For 8 crystals that contain oxygen, I give the band gap, effective electron mass and effective hole mass below. These are calculated values, obtained with PBE as implemented in PySCF 2.15.1. Unlike the other columns, the mean atomic mass follows from the formula alone.

```
crystal	band gap (eV)	electron mass (mₑ)	mean atomic mass (u)	hole mass (mₑ)
CaMoGeO6 (P312)	1.9	0.76	33.9	2.41
HfSi2GeO8 (I-4m2)	1.2	0.35	36.3	2.08
YScO3 (P3m1)	3.6	0.98	36.4	0.91
GdScO3 (P3m1)	3.5	0.96	50.0	0.90
LuScO3 (P3m1)	3.5	1.03	53.6	0.85
PbSbAsO6 (P312)	1.8	0.34	55.5	0.64
RbErO2 (R-3m)	2.8	0.56	71.2	1.15
Ba3ZnP2O (P4/mmm)	0.5	0.55	79.3	0.29
```

I find the largest effective hole mass for CaMoGeO6 (2.41 mₑ) and the smallest for Ba3ZnP2O (0.29 mₑ). On the whole, a higher mean atomic mass mostly comes with a smaller effective hole mass here. RbErO2 and GdScO3 do not fit the tendency. With 71.2 u against 50.0 u, RbErO2 has the higher mean atomic mass, while its effective hole mass of 1.15 mₑ is larger than the 0.90 mₑ of GdScO3. The mean atomic mass hardly differs between HfSi2GeO8 (36.3 u) and YScO3 (36.4 u), while the effective hole mass does, at 2.08 mₑ against 0.91 mₑ.